The following table contains calculated lattice parameter a, density and formation energy for 6 crystals of space group P4mm. The calculations were done with MS2 in GPAW. Unlike the other columns, the mean atomic mass was not calculated but obtained from the formula.

```
crystal	a (Å)	mean atomic mass (u)	density (g/cm³)	formation energy (eV/atom)
YScAl2N4	3.2106	30	4.598	-1.409
ScAl2GaN4	3.0138	28	4.915	-1.117
ScAl2InN4	3.1045	34	5.426	-0.977
LaCeTa2S2	3.8648	118	8.286	-0.766
LaCeTa2SeS	3.8920	125	8.468	-0.691
LaCeTa2Se2	3.9520	133	8.733	-0.611
```

Of the crystals in the table, LaCeTa2Se2 has the largest lattice parameter a (3.9520 Å) and ScAl2GaN4 the smallest (3.0138 Å). There is a general tendency for the lattice parameter a to be larger when the mean atomic mass is higher.

The tendency does not hold for ScAl2InN4 and YScAl2N4. The mean atomic mass of ScAl2InN4 is higher (34 u, against 30 u for YScAl2N4). Its lattice parameter a is smaller (3.1045 Å, against 3.2106 Å). The 3 crystals that contain lanthanum have a mean lattice parameter a of 3.9029 Å, compared with 3.1096 Å for the others.